**Calculated density of states near the Fermi level, net spin moment per atom and layer spacing for a set of sheets that contain selenium**

This table gives calculated values of the density of states near the Fermi level, net spin moment per atom and layer spacing for 19 sheets that contain selenium. The calculations used PBE+D3(BJ) and were carried out in VASP.

```
crystal                           form  DOS within 0.2 eV of the Fermi level (states/eV per atom)  net moment per atom (μB)  layer spacing (Å)
Fe2TeSe                       2 layers                                                       0.67                      0.93              6.329
Cr2SeS2    parallel, S over a deeper S                                                       0.67                      0.89              9.457
Fe4Te3Se                      2 layers                                                       0.62                      0.98              6.250
Mn4TeSe3                      2 layers                                                       0.55                      0.71              5.895
TiVTe2Se2                     2 layers                                                       0.54                      0.22              6.259
MnFeTeSe                      3 layers                                                       0.53                      0.93              6.024
ZrVTe2Se2                     2 layers                                                       0.51                      0.22              6.290
ZrVSe2S2                      2 layers                                                       0.48                      0.18              5.809
HfVTe2Se2                     2 layers                                                       0.48                      0.24              6.332
VSnSe3S                       2 layers                                                       0.47                      0.14              5.747
VSbSe4                        2 layers                                                       0.47                      0.06              5.688
Hf2VSe6                       2 layers                                                       0.47                      0.13              6.031
VSnSeS3                       2 layers                                                       0.46                      0.13              5.651
HfVSe4                        2 layers                                                       0.44                      0.19              6.008
VMo2Se2S4                     2 layers                                                       0.40                      0.05              5.992
NiPSeS2                       2 layers                                                       0.40                      0.37              6.275
VPtSe3S                       2 layers                                                       0.38                      0.16              5.621
VPt3Se8                       2 layers                                                       0.34                      0.13              5.062
MnAlGaSe4                     2 layers                                                       0.26                      0.63             12.804
```

The layer spacing and the net spin moment per atom vary largely in the same direction: a larger layer spacing usually coincides with a larger net spin moment per atom. One deviation concerns VMo2Se2S4 and VPtSe3S. The layer spacing is larger for VMo2Se2S4, at 5.992 Å against 5.621 Å, but the net spin moment per atom of VMo2Se2S4, 0.05 μB, is smaller than that of VPtSe3S, 0.16 μB.

In the comparison of HfVTe2Se2 with MnFeTeSe, the expected relation is again not observed: HfVTe2Se2 shows the larger layer spacing (6.332 Å versus 6.024 Å), and yet its net spin moment per atom of 0.24 μB is smaller than the value of 0.93 μB for MnFeTeSe. The largest net spin moment per atom in the table belongs to Fe4Te3Se, with 0.98 μB. The smallest net spin moment per atom is that of VMo2Se2S4, with 0.05 μB.